# Distance to the site's neighbours and change in volume per atom of point defects in crystals that contain nitrogen

All values below are calculated results, not measurements: distance to the site's neighbours and change in volume per atom of 10 point defects in crystals that contain nitrogen, obtained with PET-MAD-S 1.6 using UPET.

```
crystal,crystal structure,defect,mean distance to neighbours (Å),change in volume (%)
Ta2W3C2N3,P3m1,11.1% H,2.243,-0.1
YSc2N3,C2/c,16.7% C,2.347,2.1
MgHf2IN3,P4/mmm,"Cu-doped, cell of 28 atoms",2.280,0.3
Zr3Hf2NbN6,P3m1,11.1% Ta,2.237,-0.7
Ti2NbCN2,Immm,25% Mo,2.198,0.6
Ti6CN5,C2/m,10% O,2.195,0.1
TaNb2N3,P-6m2,"Bi-doped, +1.5% biaxial strain in the (0001) plane, cell of 24 atoms",2.431,2.1
VN,NiAs type,12.5% O,2.101,0.8
Zr2HfTiN4,P2/m,"25% W, +1.2% biaxial strain in the (001) plane",2.263,-1.4
B3PN2,Cm,"Al-doped, cell of 36 atoms",1.737,3.8
```

Change in volume per atom ranges from -1.4 % for Zr2HfTiN4 with 25% W to 3.8 % for Al-doped B3PN2. In this set, change in volume per atom does not follow distance to the site's neighbours in any clear way.